Computed values of mean nearest-neighbour distance, work function and surface energy for films with (11-20) faces

Calculations with PBEsol in the unnamed plane-wave code were carried out for 11 films with (11-20) faces, and the resulting mean nearest-neighbour distance, work function and surface energy are tabulated below.

```
crystal            crystal structure   film  mean nearest-neighbour distance (Å)  work function (eV)  surface energy (J/m²)
ThCd2(11-20)                  P6/mmm  5.0 Å                                 3.18                4.00                   1.06
PdTe(11-20)                NiAs type  6.2 Å                                 2.66                4.68                   0.62
TaGe2(11-20)                  P6_222  6.6 Å                                 2.61                4.26                   1.75
Al6NiCuPt2(11-20)               P3m1  6.2 Å                                 2.46                4.74                   1.58
HfCu2P2(11-20)                 P-3m1  9.4 Å                                 2.33                4.45                   1.39
ZnBe6Ni(11-20)                  R-3m  5.5 Å                                 2.20                5.05                   1.87
Si2Ge3C(11-20)                  P3m1  7.4 Å                                 2.17                4.64                   0.95
ZrTiC2(11-20)                   R-3m  4.8 Å                                 2.15                3.70                   3.65
Hf2Ti2C3N(11-20)                R-3m  7.9 Å                                 2.12                3.71                   3.44
HfTiNbN3(11-20)                 P3m1  6.2 Å                                 2.05                3.27                   2.77
VMoN2(11-20)                   P-6m2  8.4 Å                                 2.02                4.35                   2.89
```

At one end of the range lies ThCd2(11-20), whose mean nearest-neighbour distance of 3.18 Å is the largest in the table. At the other end lies VMoN2(11-20), with 2.02 Å. If the crystals are compared pairwise, the one with the larger mean nearest-neighbour distance mostly has the lower surface energy. The trend does not hold for TaGe2(11-20) and Si2Ge3C(11-20): although TaGe2(11-20) has the larger mean nearest-neighbour distance of the two (2.61 Å against 2.17 Å), its surface energy of 1.75 J/m² is higher than the 0.95 J/m² of Si2Ge3C(11-20). Although the mean nearest-neighbour distance is almost equal for Si2Ge3C(11-20) (2.17 Å) and ZrTiC2(11-20) (2.15 Å), a clear difference in surface energy is found, 0.95 J/m² compared with 3.65 J/m².